Calculations with PBE in the unnamed code supply the change in volume per atom, distance to the site's neighbours and density of states near the Fermi level of the 16 point defects in crystals that contain lead gathered in the following table.

```
crystal     crystal structure                      defect  change in volume (%)  mean distance to neighbours (Å)  DOS within 0.4 eV of the Fermi level (states/eV per atom)
La5Pb3               P6_3/mcm                    8.33% Cd                -0.491                            3.605                                                        1.2
Ti2CdPb                  Pmmm  Al-doped, cell of 32 atoms                -0.654                            2.975                                                        0.9
Zr5CuPb3             P6_3/mcm  Au-doped, cell of 36 atoms                 0.817                            2.854                                                        0.8
NbPb2                  P6_222                    11.1% Mo                -0.445                            3.149                                                        0.6
K2SiPbTe4                C2/m                      25% Al                 0.098                            2.869                                                        0.5
ZnPb                CsCl type  Mg-doped, cell of 32 atoms                 0.496                            3.265                                                        0.5
GaHg2PtPb2               R-3m  Zn-doped, cell of 24 atoms                -0.939                            2.903                                                        0.4
TaPbS2               P6_3/mmc                      25% Ga                -2.177                            2.785                                                        0.4
GePb3C2                  P3m1                     5.56% B                -0.166                            2.395                                                        0.2
Li7Pb2                   Cmmm  Cd-doped, cell of 36 atoms                -0.457                            3.084                                                        0.2
Si4Ge4PbC                Imm2                       5% Sb                 1.918                            2.586                                                        0.2
SiGe2Pb                Pmn2_1                    12.5% Bi                 0.679                            2.805                                                        0.2
CdPbTe2                  R-3m                    14.3% Al                -0.934                            2.899                                                        0.2
Si5Sn2Pb                   Cm  In-doped, cell of 32 atoms                -0.684                            2.639                                                        0.2
Si4Ge5Pb                I-4m2   C-doped, cell of 50 atoms                -2.721                            2.020                                                        0.1
SrGe2PbO6              P4/mmm  Ca-doped, cell of 40 atoms                -0.393                            2.687                                                        0.0
```

Judging from this table, the change in volume per atom says little about the density of states near the Fermi level. Between C-doped Si4Ge5Pb and Si4Ge4PbC with 5% Sb lies the full spread in change in volume per atom, from -2.721 % to 1.918 %.